Here we collect maximum zone-centre phonon frequency without LO shift and Young's modulus of 8 crystals that contain titanium, each value calculated with MACE-MPA-0 using MACE 0.3.16.

```
crystal,structure,"max. phonon at Γ, no LO shift (cm⁻¹)",Young's modulus (GPa)
TiNb2Mo5,Cm,264.42,217.45
TiNbP2,Imm2,301.88,252.67
Ti2SiGe,Pmmm,343.55,97.52
TiVSi2,P2_1/m,437.46,236.36
Ti2NbMoN4,P4/mmm,512.00,242.55
K2TiO3,Immm,575.73,109.96
Sr2HfTiO6,P4/m,771.10,250.83
MgTi2ZnO6,Cm,803.37,126.79
```

We find no clear link between the Young's modulus and the maximum zone-centre phonon frequency without LO shift for these crystals. The Young's modulus spans from 97.52 GPa for Ti2SiGe to 252.67 GPa for TiNbP2.